### Minimum optical phonon frequency and lattice parameter a calculated for crystals of the Cu3Au type

The table lists the minimum optical phonon frequency and lattice parameter a of 17 crystals of the Cu3Au type, calculated with MACE-MPA-0 in MACE 0.3.16. Mean atomic masses are obtained from the chemical formula, not from the calculations.

| crystal | min. optical phonon at Γ (cm⁻¹) | mean atomic mass (u) | a (Å) |
|---|---|---|---|
| GaCu3 | 139.49 | 65.09 | 3.7011 |
| Cu3Pd | 138.15 | 74.26 | 3.7245 |
| Mg3Sn | 119.03 | 47.91 | 4.4797 |
| VIr3 | 112.06 | 156.90 | 3.8397 |
| Pd3Sn | 103.13 | 109.49 | 4.0575 |
| YNi3 | 101.26 | 66.25 | 3.8721 |
| Zr3Ag | 99.66 | 95.39 | 4.4024 |
| NbAg3 | 86.82 | 104.13 | 4.1987 |
| TaPt3 | 85.89 | 191.55 | 3.9884 |
| InAg3 | 81.96 | 109.61 | 4.2353 |
| TaCu3 | 69.84 | 92.90 | 3.8213 |
| LaBi3 | 64.04 | 191.46 | 5.0150 |
| YSn3 | 62.76 | 111.26 | 4.7233 |
| GdSn3 | 62.35 | 128.34 | 4.7242 |
| Ir3Pb | 54.52 | 195.96 | 4.0469 |
| NaSn3 | 46.76 | 94.78 | 4.7370 |
| MgPb3 | 42.25 | 161.48 | 4.8947 |

In general, the lattice parameter a is smaller where the minimum optical phonon frequency is higher. Mg3Sn and TaCu3 run against this tendency. The minimum optical phonon frequency is 119.03 cm⁻¹ for Mg3Sn and 69.84 cm⁻¹ for TaCu3, but the lattice parameter a of Mg3Sn, 4.4797 Å, is larger than that of TaCu3, 3.8213 Å. Of the crystals listed, GaCu3 has the highest minimum optical phonon frequency (139.49 cm⁻¹) and MgPb3 the lowest (42.25 cm⁻¹).